Table of density, Poisson's ratio, Debye temperature and lattice parameter c for crystals of space group C222

The table below lists density, Poisson's ratio, Debye temperature and lattice parameter c for 9 crystals of space group C222. All values were calculated with PBE in VASP.

| crystal | density (g/cm³) | Poisson's ratio | elastic Debye temperature (K) | c (Å) |
|---|---|---|---|---|
| Zn6Te4SeS | 5.23 | 0.2869 | 237.8 | 6.00 |
| Ta2NbSi6 | 7.83 | 0.1918 | 569.7 | 6.60 |
| AlGa4InAs6 | 4.89 | 0.2428 | 312.2 | 5.82 |
| HfGe2SnO8 | 6.26 | 0.3340 | 442.3 | 5.50 |
| TiTa2Si6 | 7.36 | 0.1845 | 581.1 | 6.60 |
| ZrTa2Si6 | 7.52 | 0.1855 | 555.0 | 6.70 |
| Al4Ga2SbAs4P | 4.01 | 0.2473 | 355.4 | 5.79 |
| ZrHfGe2O8 | 5.91 | 0.3490 | 444.3 | 5.45 |
| ZrHf3O8 | 7.33 | 0.3810 | 351.0 | 5.67 |

The Poisson's ratio ranges from 0.1845 for TiTa2Si6 to 0.3810 for ZrHf3O8. Lattice parameter c and Poisson's ratio mostly move in opposite directions. Where the lattice parameter c is larger, the Poisson's ratio is usually lower. Against this, Zn6Te4SeS has a larger lattice parameter c than AlGa4InAs6 (6.00 Å against 5.82 Å). Its Poisson's ratio, 0.2869, is higher than that of AlGa4InAs6, 0.2428. One limit applies to the whole list. The calculations do not show whether the crystals can be made, and some are only on paper.